# Young's modulus, bulk modulus and Debye temperature of crystals that contain zirconium

The table below lists the Young's modulus, bulk modulus and Debye temperature of 11 crystals that contain zirconium, and every value in it was calculated with SevenNet-0 in SevenNet 0.13.0.

```json
[
  {"crystal": "Zr6Ga2Ag (P-62m)", "Young's modulus (GPa)": 32.2, "bulk modulus (GPa)": 100.7, "elastic Debye temperature (K)": 155},
  {"crystal": "Zr10Al3As3 (P-62m)", "Young's modulus (GPa)": 72.9, "bulk modulus (GPa)": 104.5, "elastic Debye temperature (K)": 254},
  {"crystal": "ZrTiTaNiSi4 (Pm)", "Young's modulus (GPa)": 118.5, "bulk modulus (GPa)": 133.1, "elastic Debye temperature (K)": 348},
  {"crystal": "ZrNiSi2 (Pmn2_1)", "Young's modulus (GPa)": 121.9, "bulk modulus (GPa)": 147.8, "elastic Debye temperature (K)": 378},
  {"crystal": "Ba2Zr3PbO9 (P4/mmm)", "Young's modulus (GPa)": 202.3, "bulk modulus (GPa)": 153.9, "elastic Debye temperature (K)": 465},
  {"crystal": "ThZr2O6 (P-31m)", "Young's modulus (GPa)": 154.3, "bulk modulus (GPa)": 154.5, "elastic Debye temperature (K)": 409},
  {"crystal": "Zr2SiGeO8 (I-4m2)", "Young's modulus (GPa)": 213.7, "bulk modulus (GPa)": 192.8, "elastic Debye temperature (K)": 601},
  {"crystal": "ZrHfGe2O8 (I-4m2)", "Young's modulus (GPa)": 209.9, "bulk modulus (GPa)": 192.8, "elastic Debye temperature (K)": 519},
  {"crystal": "Zr2Ti2VN5 (R-3m)", "Young's modulus (GPa)": 250.4, "bulk modulus (GPa)": 224.2, "elastic Debye temperature (K)": 592},
  {"crystal": "ZrC (rock salt)", "Young's modulus (GPa)": 377.8, "bulk modulus (GPa)": 242.7, "elastic Debye temperature (K)": 676},
  {"crystal": "Zr3Nb2N5 (R-3m)", "Young's modulus (GPa)": 230.4, "bulk modulus (GPa)": 286.6, "elastic Debye temperature (K)": 496}
]
```

There is a clear trend between the Young's modulus and the bulk modulus. On the whole, the crystals with a higher Young's modulus also show a higher bulk modulus. The comparison of Ba2Zr3PbO9 with ThZr2O6 goes against the trend. Although Ba2Zr3PbO9 has the higher Young's modulus of the two, 202.3 GPa rather than 154.3 GPa, its bulk modulus is lower: 153.9 GPa against 154.5 GPa. If we sort the table by Young's modulus, ZrC comes out on top with 377.8 GPa, and Zr6Ga2Ag sits at the bottom with 32.2 GPa.